# Calculated minimum optical phonon frequency, bulk modulus and mean nearest-neighbour distance of crystals that contain lutetium

The table lists the minimum optical phonon frequency, bulk modulus and mean nearest-neighbour distance of 14 crystals that contain lutetium, calculated with PBEsol in VASP 6.6.1.

```
crystal                min. optical phonon at Γ (cm⁻¹)  bulk modulus (GPa)  mean nearest-neighbour distance (Å)
RbLuTe2 (R-3m)                                   62.73                31.0                               3.1651
LuTlSe2 (R-3m)                                   43.48                46.8                               2.9110
LaLuSe3 (Pnma)                                   27.51                60.2                               2.7822
LuHgSn (half-Heusler)                           105.91                64.1                               2.9360
LiLuCu2 (Heusler)                                91.49                69.8                               2.7544
Lu2ZnS4 (spinel)                                 47.99                78.0                               2.4408
LuSc3N (Pm-3m)                                  146.09                85.8                               2.4665
LiLuF4 (P2/c)                                    96.66                91.5                               1.9649
Lu4As3P (Pm-3m)                                  75.54                92.2                               2.7880
LuTlCu2 (Heusler)                               110.09               100.1                               2.8102
Lu2NbAlO7 (Cm)                                   90.21               127.3                               1.8796
La2LuScO6 (P-6m2)                                69.01               143.6                               2.1665
LuGa2InO6 (P-3m1)                                77.94               186.6                               1.9881
Lu2Si2O7 (Fd-3m)                                 43.42               244.4                               1.8824
```

The mean nearest-neighbour distance is largest for RbLuTe2, at 3.1651 Å, and smallest for Lu2NbAlO7, at 1.8796 Å. The bulk modulus is usually lower where the mean nearest-neighbour distance is larger. LuTlCu2 runs against this trend: its mean nearest-neighbour distance is larger than that of Lu2ZnS4 (2.8102 Å against 2.4408 Å), yet its bulk modulus is higher (100.1 GPa against 78.0 GPa). The mean nearest-neighbour distance of Lu2NbAlO7 (1.8796 Å) is close to that of Lu2Si2O7 (1.8824 Å), yet their bulk modulus values differ clearly (127.3 GPa and 244.4 GPa).